Mean nearest-neighbour distance and surface energy of films with (010) faces

The table below gives the mean nearest-neighbour distance and surface energy for 10 films with (010) faces. All numbers come from rigid-ion Morse calculations run in LAMMPS.

| crystal | crystal structure | film | mean nearest-neighbour distance (Å) | surface energy (J/m²) |
|---|---|---|---|---|
| Sc2TiSiO7(010) | Cm | 8.6 Å | 1.75 | 1.5 |
| TiSiO4(010) | Cmmm | 12.6 Å | 1.80 | 1.7 |
| GeSnO4(010) | Cmmm | 10.0 Å | 1.91 | 1.9 |
| Li2O(010) | Pnma | 4.6 Å | 1.92 | 1.0 |
| ZrTi3O8(010) | Cmmm | 9.8 Å | 1.92 | 1.9 |
| MgZnO2(010) | Cmmm | 15.4 Å | 1.93 | 2.9 |
| TiSnO4(010) | Cmmm | 10.1 Å | 1.95 | 1.9 |
| Mg2SnO4(010) | Pbam | 14.7 Å | 1.99 | 1.2 |
| SnO2(010) | Pbcn | 11.7 Å | 1.99 | 1.9 |
| ZrO2(010) | Pnma | 3.4 Å | 2.05 | 1.8 |

Knowing the mean nearest-neighbour distance of a crystal in this table does not help much to guess its surface energy. ZrO2(010) has a mean nearest-neighbour distance of 2.05 Å. This is the largest mean nearest-neighbour distance in the table. Sc2TiSiO7(010) has the smallest mean nearest-neighbour distance, at 1.75 Å. ZrTi3O8(010) and MgZnO2(010) have nearly the same mean nearest-neighbour distance, 1.92 Å and 1.93 Å. Their surface energy, however, is clearly different: 1.9 J/m² against 2.9 J/m².